## Results for crystals of space group P3m1: bulk moduli

For 19 crystals of space group P3m1, we calculated the bulk moduli with PET-OMat-S, using UPET 0.3.1. The results are collected in the table. The column with the mean atomic mass was not calculated in the simulations but taken from the formula of each crystal.

| crystal | mean atomic mass (u) | bulk modulus (GPa) |
|---|---|---|
| MgCdTe2 | 98.0 | 35 |
| LiAlS2 | 24.5 | 41 |
| Ge6SnPb | 95.2 | 45 |
| Mn4Hg2SeS5 | 71.7 | 55 |
| Zn2Be2Te2SeS | 64.4 | 55 |
| TiSnPbC | 96.4 | 65 |
| NiAgPdSn | 97.9 | 74 |
| Co2NCl | 41.8 | 85 |
| AlCo2Ag2As | 72.6 | 91 |
| NiAuSnSb | 124.0 | 91 |
| In2Co2Au | 108.9 | 99 |
| Hf3NbFe8 | 89.6 | 112 |
| Al3NiCu | 40.6 | 120 |
| YScGaN3 | 40.9 | 174 |
| Al3CoRh4 | 68.9 | 176 |
| ZrWN | 96.4 | 223 |
| WSiN2 | 60.0 | 278 |
| CrMoN2 | 44.0 | 305 |
| TaW2MoCN3 | 87.3 | 347 |

The bulk modulus does not follow the mean atomic mass in any clear way here. Averaged over the 3 crystals that contain tungsten, the bulk modulus comes to 283 GPa. The other crystals average 101 GPa. NiAgPdSn (mean atomic mass 97.9 u, bulk modulus 74 GPa) and ZrWN (mean atomic mass 96.4 u, bulk modulus 223 GPa) show that two crystals with nearly equal mean atomic mass can differ clearly in bulk modulus. With 347 GPa, the bulk modulus of TaW2MoCN3 is the highest in this table. The bulk modulus of MgCdTe2, 35 GPa, is the lowest.